The following table gathers calculated electron affinity, band gap, surface energy and ionisation energy for 8 films that contain oxygen. The calculations were performed in VASP 6.6.1 at the r2SCAN level.

```json
[
  {"crystal": "Al2Ge2O7(001)", "crystal structure": "C2/c", "film": "13.7 Å", "electron affinity (eV)": 4.09, "band gap (eV)": 4.12, "surface energy (J/m²)": 1.46, "ionisation energy (eV)": 8.2},
  {"crystal": "MgBi2O6(100)", "crystal structure": "P4_2/mnm", "film": "7.3 Å", "electron affinity (eV)": 7.05, "band gap (eV)": 1.14, "surface energy (J/m²)": 1.14, "ionisation energy (eV)": 8.2},
  {"crystal": "HfSiO4(110)", "crystal structure": "I4_1/amd", "film": "4.6 Å", "electron affinity (eV)": 3.61, "band gap (eV)": 4.57, "surface energy (J/m²)": 1.53, "ionisation energy (eV)": 8.2},
  {"crystal": "ZrGeO4(010)", "crystal structure": "P2_1/c", "film": "4.7 Å", "electron affinity (eV)": 4.34, "band gap (eV)": 3.47, "surface energy (J/m²)": 1.18, "ionisation energy (eV)": 7.8},
  {"crystal": "PdAs2O6(11-20)", "crystal structure": "P-31m", "film": "7.3 Å", "electron affinity (eV)": 6.41, "band gap (eV)": 0.38, "surface energy (J/m²)": 0.96, "ionisation energy (eV)": 6.8},
  {"crystal": "SrBiClO2(100)", "crystal structure": "Cmcm", "film": "11.4 Å", "electron affinity (eV)": 4.07, "band gap (eV)": 2.06, "surface energy (J/m²)": 0.98, "ionisation energy (eV)": 6.1},
  {"crystal": "CaAl2O4(010)", "crystal structure": "P2_1/m", "film": "7.5 Å", "electron affinity (eV)": 1.02, "band gap (eV)": 4.57, "surface energy (J/m²)": 1.10, "ionisation energy (eV)": 5.6},
  {"crystal": "NaHO(010)", "crystal structure": "P2_1/m", "film": "6.8 Å", "electron affinity (eV)": 1.11, "band gap (eV)": 3.29, "surface energy (J/m²)": 0.52, "ionisation energy (eV)": 4.4}
]
```

Taken as a whole, the table shows the surface energy increasing with the ionisation energy, albeit not in every case. The tendency does not hold for PdAs2O6(11-20) and CaAl2O4(010). Although the ionisation energy of PdAs2O6(11-20) is higher (6.8 eV as against 5.6 eV), its surface energy of 0.96 J/m² is lower than the 1.10 J/m² of CaAl2O4(010). The extremes of surface energy are found in HfSiO4(110) (1.53 J/m²) and NaHO(010) (0.52 J/m²).